Using the unnamed code, we computed the mean nearest-neighbour distance and density of 18 crystals of two elements at the HISS+SOC level. The results are listed in the table. The mean atomic mass is determined by the composition and is therefore not an outcome of the calculations.

| crystal | structure | mean nearest-neighbour distance (Å) | mean atomic mass (u) | density (g/cm³) |
|---|---|---|---|---|
| BeO | rock salt | 1.799 | 12.51 | 3.57 |
| AlRu | CsCl type | 2.566 | 64.03 | 8.17 |
| Ta3Rh | Pm-3n | 2.635 | 161.44 | 15.98 |
| CdO | wurtzite | 2.179 | 64.20 | 6.67 |
| AuSn | NiAs type | 2.814 | 157.84 | 11.64 |
| WO3 | ReO3 type | 1.882 | 57.96 | 7.22 |
| CaF2 | fluorite | 2.359 | 26.02 | 3.21 |
| ZrGe2 | Cmcm | 2.662 | 78.83 | 7.32 |
| IrO2 | rutile | 1.943 | 74.74 | 11.92 |
| BeO | wurtzite | 1.636 | 12.51 | 3.07 |
| AuPb | NiAs type | 2.880 | 202.08 | 13.51 |
| CdF2 | fluorite | 2.333 | 50.14 | 6.39 |
| AuBi | NiAs type | 2.894 | 202.97 | 13.21 |
| GeTe | R3m | 2.793 | 100.11 | 5.96 |
| NbAs | I4_1md | 2.598 | 83.91 | 8.16 |
| AuSi | NiAs type | 2.610 | 112.53 | 10.67 |
| PbO | rock salt | 2.588 | 111.60 | 10.70 |
| SrO | rock salt | 2.568 | 51.81 | 5.08 |

A larger mean nearest-neighbour distance is, for most of the crystals, accompanied by a higher mean atomic mass. For SrO and IrO2 the trend is reversed: SrO has the larger mean nearest-neighbour distance of the two (2.568 Å against 1.943 Å), while its mean atomic mass is lower (51.81 u against 74.74 u). CaF2 and WO3 provide another counterexample, since CaF2 combines the larger mean nearest-neighbour distance of the two (2.359 Å vs. 1.882 Å) with a mean atomic mass that is lower than that of WO3 (26.02 u vs. 57.96 u). Of all entries, the mean nearest-neighbour distance is largest for AuBi, at 2.894 Å, and smallest for BeO (wurtzite), at 1.636 Å.